This table collects calculated band gaps for 6 crystals of space group P-6m2, obtained with WC as implemented in Quantum ESPRESSO. All calculations use structures relaxed beforehand with rev-vdW-DF2. No calculation is needed for the mean atomic mass, which is determined by the formula. The WC results for band gaps usually underestimate the measured values.

```
crystal  mean atomic mass (u)  band gap (eV)
ReMoS4                   68.4          0.000
ReMoTe4                 132.1          0.000
B4SbN3                   25.9          0.000
B4PN3                    14.5          0.276
B4AsN3                   20.0          0.332
WMoTe4                  131.7          0.729
```

Between band gap and mean atomic mass, the table shows no evident trend. The band gap shows no steady trend along B4PN3 0.276 eV, B4AsN3 0.332 eV, B4SbN3 0.000 eV, where a single element is replaced by the next one down its group.